The minimum direct gap, ionisation energy and electron affinity of 11 films with (10-11) faces were calculated with HSE06@PBE by means of GPAW. The values are reported in the table below. Prior to these calculations, the structures had been relaxed with PBE.

| crystal | crystal structure | film | minimum direct gap (eV) | ionisation energy (eV) | electron affinity (eV) |
|---|---|---|---|---|---|
| Rb2O(10-11) | R-3m | 18.2 Å | 1.6 | 2.90 | 1.3 |
| C(10-11) | P6_3/mmc | 12.5 Å, H-capped | 2.9 | 3.61 | 0.7 |
| Hf2P2S(10-11) | P-3m1 | 6.2 Å | 1.2 | 3.92 | 3.0 |
| CaZn2As2(10-11) | P-3m1 | 9.7 Å | 1.5 | 5.08 | 3.6 |
| Li2Nb2SeO5(10-11) | – | 9 Å, Se at the surface | 3.5 | 7.25 | 3.8 |
| ZnSnO3(10-11) | R-3 | 8.8 Å | 2.7 | 8.24 | 5.5 |
| LiNbO3(10-11) | R-3 | 4.3 Å | 5.2 | 8.29 | 3.3 |
| AlGaO3(10-11) | R-3 | 16.3 Å | 4.3 | 8.43 | 4.1 |
| Ga2O3(10-11) | R-3c | 4.2 Å | 3.9 | 8.44 | 4.6 |
| Al2O3(10-11) | R-3c | 9.9 Å | 5.5 | 8.50 | 3.1 |
| GeO2(10-11) | P3_221 | 10.5 Å | 2.7 | 8.96 | 6.3 |

As a rule, though not without exceptions, the crystals with the higher ionisation energies are also those with the larger electron affinities. The tendency does not hold for Al2O3(10-11) and ZnSnO3(10-11). Here Al2O3(10-11) has the higher ionisation energy (8.50 eV, against 8.24 eV for ZnSnO3(10-11)), but its electron affinity, 3.1 eV, is smaller than the 5.5 eV found for ZnSnO3(10-11).